### Data brief: net spin moment per atom and formation energy of crystals of space group P2/m

Below are net spin moment per atom and formation energy of 9 crystals of space group P2/m. None of the values is measured. They were computed in VASP with PBE. The mean atomic mass is not a calculated result. It follows from the formula.

```
crystal,net moment per atom (μB),formation energy (eV/atom),mean atomic mass (u)
VFe2PtSb8,0.00,-0.12,111.0
MnCoSb4,0.35,-0.08,100.2
Ta7Mn6Si8,0.00,-0.29,86.7
NaCrWS4,0.24,-0.71,55.3
MnMo3N4,0.16,-0.34,49.9
TiCrMo2N4,0.00,-0.63,43.5
NbV2WO8,0.34,-2.33,42.2
Nb3VO8,0.23,-2.55,38.1
Ti3VO8,0.08,-2.85,26.9
```

The trend is positive. A higher formation energy usually comes with a higher mean atomic mass. MnCoSb4 goes against this trend. Its formation energy is higher than that of VFe2PtSb8, −0.08 eV/atom against −0.12 eV/atom. Yet its mean atomic mass is lower, 100.2 u against 111.0 u. Of the crystals listed, 3 contain oxygen. On average, their formation energy is −2.58 eV/atom. For the others it is −0.36 eV/atom. MnCoSb4 has the highest formation energy in the table: −0.08 eV/atom. Ti3VO8 has the lowest: −2.85 eV/atom.